Crystals that contain nitrogen: calculated mean nearest-neighbour distance and density

For 13 crystals that contain nitrogen, the mean nearest-neighbour distance and density listed in the table are results of calculations carried out with UPET at the PET-OMAD-S level. Only the mean atomic mass is independent of the calculations, being determined by the formula alone.

```
crystal	mean nearest-neighbour distance (Å)	density (g/cm³)	mean atomic mass (u)
Hf2MoN3 (P-3m1)	2.1964	12.57	82.49
ZrHf3CN3 (R3m)	2.2550	12.08	85.09
Zr2Nb2RuN5 (R3m)	2.1839	8.34	53.94
Mo2AlN (P6_3/mmc)	2.2822	7.70	58.22
Zr4PN3 (Pm-3m)	2.3798	6.74	54.74
AlGaIn2N4 (Aem2)	1.9654	6.09	47.80
ScAlInN3 (I4mm)	2.0758	5.84	38.13
InAlN2 (P-6m2)	2.0565	5.61	42.45
YSc2GaN4 (R3m)	2.2349	5.52	38.07
Y2Sc3N5 (R-3m)	2.2955	5.13	38.27
MgSiGeSnN4 (Pm)	1.8599	4.93	37.47
YSc4N5 (I4/mmm)	2.2090	4.75	33.88
Si2SnN4 (P2_1/m)	1.7738	4.43	32.99
```

The data suggest that the density is generally higher in crystals whose mean atomic mass is higher. A counterexample is provided by ZrHf3CN3, whose mean atomic mass is higher than that of Hf2MoN3 (85.09 u against 82.49 u) while its density is lower (12.08 g/cm³ against 12.57 g/cm³). That ZrHf3CN3 is less dense than Hf2MoN3 even though its atoms are heavier is due to the room they take up, with a volume per atom of 11.7 Å³ compared with 10.9 Å³ for Hf2MoN3. The density spans the range from 4.43 g/cm³ for Si2SnN4 to 12.57 g/cm³ for Hf2MoN3. A mean density of 9.05 g/cm³ is found for the 3 crystals that contain zirconium, whereas the others reach an average of 6.26 g/cm³.